For 13 crystals of space group Pm, mean nearest-neighbour distance, minimum optical phonon frequency and maximum zone-centre phonon frequency without LO shift were calculated with SevenNet-l3i5, using SevenNet. Unlike the other columns, mean atomic mass needs no calculation beyond the formula.

```json
[
  {"crystal": "Sc3AlO6", "mean nearest-neighbour distance (Å)": 2.00, "min. optical phonon at Γ (cm⁻¹)": -72.59, "mean atomic mass (u)": 25.78, "max. phonon at Γ, no LO shift (cm⁻¹)": 717.8},
  {"crystal": "Si8Ge3C5", "mean nearest-neighbour distance (Å)": 1.92, "min. optical phonon at Γ (cm⁻¹)": 78.28, "mean atomic mass (u)": 31.41, "max. phonon at Γ, no LO shift (cm⁻¹)": 889.0},
  {"crystal": "MgCu3O4", "mean nearest-neighbour distance (Å)": 1.94, "min. optical phonon at Γ (cm⁻¹)": 58.98, "mean atomic mass (u)": 34.87, "max. phonon at Γ, no LO shift (cm⁻¹)": 523.4},
  {"crystal": "ZrGe2SnO6", "mean nearest-neighbour distance (Å)": 1.97, "min. optical phonon at Γ (cm⁻¹)": -220.40, "mean atomic mass (u)": 45.12, "max. phonon at Γ, no LO shift (cm⁻¹)": 702.5},
  {"crystal": "SiGe2Sn3N8", "mean nearest-neighbour distance (Å)": 1.90, "min. optical phonon at Γ (cm⁻¹)": 64.80, "mean atomic mass (u)": 45.82, "max. phonon at Γ, no LO shift (cm⁻¹)": 824.4},
  {"crystal": "Ni4Si3Ge", "mean nearest-neighbour distance (Å)": 2.30, "min. optical phonon at Γ (cm⁻¹)": 121.45, "mean atomic mass (u)": 48.96, "max. phonon at Γ, no LO shift (cm⁻¹)": 361.8},
  {"crystal": "La2YAlO6", "mean nearest-neighbour distance (Å)": 2.05, "min. optical phonon at Γ (cm⁻¹)": 59.99, "mean atomic mass (u)": 48.97, "max. phonon at Γ, no LO shift (cm⁻¹)": 680.1},
  {"crystal": "ZnCd3Sn2O8", "mean nearest-neighbour distance (Å)": 2.13, "min. optical phonon at Γ (cm⁻¹)": 54.79, "mean atomic mass (u)": 54.86, "max. phonon at Γ, no LO shift (cm⁻¹)": 587.4},
  {"crystal": "Co2Pd2Si3Ge", "mean nearest-neighbour distance (Å)": 2.35, "min. optical phonon at Γ (cm⁻¹)": 73.68, "mean atomic mass (u)": 60.95, "max. phonon at Γ, no LO shift (cm⁻¹)": 373.1},
  {"crystal": "Lu3AlO6", "mean nearest-neighbour distance (Å)": 2.06, "min. optical phonon at Γ (cm⁻¹)": -215.57, "mean atomic mass (u)": 64.79, "max. phonon at Γ, no LO shift (cm⁻¹)": 697.5},
  {"crystal": "Pd4Si3Ge", "mean nearest-neighbour distance (Å)": 2.48, "min. optical phonon at Γ (cm⁻¹)": 59.97, "mean atomic mass (u)": 72.82, "max. phonon at Γ, no LO shift (cm⁻¹)": 329.4},
  {"crystal": "Co2Pt2Si3Ge", "mean nearest-neighbour distance (Å)": 2.33, "min. optical phonon at Γ (cm⁻¹)": 42.21, "mean atomic mass (u)": 83.11, "max. phonon at Γ, no LO shift (cm⁻¹)": 369.7},
  {"crystal": "Pt4Si3Ge", "mean nearest-neighbour distance (Å)": 2.45, "min. optical phonon at Γ (cm⁻¹)": -33.93, "mean atomic mass (u)": 117.15, "max. phonon at Γ, no LO shift (cm⁻¹)": 375.8}
]
```

Crystals with a higher maximum zone-centre phonon frequency without LO shift mostly have a smaller mean nearest-neighbour distance. Lu3AlO6 does not fit this trend. Its maximum zone-centre phonon frequency without LO shift is higher than that of MgCu3O4 (697.5 cm⁻¹ against 523.4 cm⁻¹), yet its mean nearest-neighbour distance is larger (2.06 Å against 1.94 Å).

Imaginary phonon frequencies appear in the table with a minus sign. Their presence means the structure cannot be stable in this form.